Crystals that contain gallium: mean nearest-neighbour distance and band gap

Below are mean nearest-neighbour distance and band gap of 15 crystals that contain gallium. All values were calculated with r2SCAN using the unnamed code.

```
crystal	structure	mean nearest-neighbour distance (Å)	band gap (eV)
CaLiGa	P-6m2	2.927	0.000
GaAg6Sb	Pmm2	2.882	0.000
Sc4GaPt3	R-3m	2.808	0.000
GaInTeSe	Ima2	2.694	0.000
ThGa4Co	Cmcm	2.554	0.000
Al3GaSb3P	R3m	2.518	0.705
GaInAs2	P3m1	2.506	0.174
Ga4Sb2AsP	Pm	2.466	0.391
AlGa4Co5	P4/mmm	2.458	0.000
AlGa2In2P5	Cm	2.401	1.837
Ga6As3P2N	Cm	2.250	0.000
Ca2GaOsO6	Fm-3m	2.088	0.686
LaGaO3	R-3c	2.066	4.445
AlGa4N5	I-4m2	1.930	2.584
Al2GaInN4	Cm	1.927	2.367
```

A larger band gap tends to go with a smaller mean nearest-neighbour distance in this set. Counterexample: Al3GaSb3P, band gap 0.705 eV, mean nearest-neighbour distance 2.518 Å, against Ga6As3P2N, band gap 0.000 eV, mean nearest-neighbour distance 2.250 Å. The band gap is larger for Al3GaSb3P, the mean nearest-neighbour distance larger.